Computed Fermi velocity and maximum atomic spin moment for crystals that contain nitrogen

Calculated with SCAN in VASP 6.6.1, the Fermi velocity and maximum atomic spin moment of 8 crystals that contain nitrogen are collected in the table below. Relaxation of the crystal structures had been done beforehand with PBEsol.

```
crystal  structure  mean Fermi velocity (×10⁵ m/s)  max. spin moment of an atom (μB)
Mn2NCl       P-4m2                            2.27                              3.13
MnSnPN        P3m1                            3.72                              2.97
TiCrCN         R3m                            4.00                              2.42
Fe2N         P-3m1                            3.49                              2.33
TaCrCN         R3m                            6.12                              2.33
CrWN2         P3m1                            3.28                              2.05
CrWN2        P-6m2                            2.53                              1.70
NaTiBrN        R3m                            2.48                              0.84
```

The maximum atomic spin moment ranges from 0.84 μB for NaTiBrN to 3.13 μB for Mn2NCl. Between the Fermi velocity and the maximum atomic spin moment, no clear relation can be seen in these results.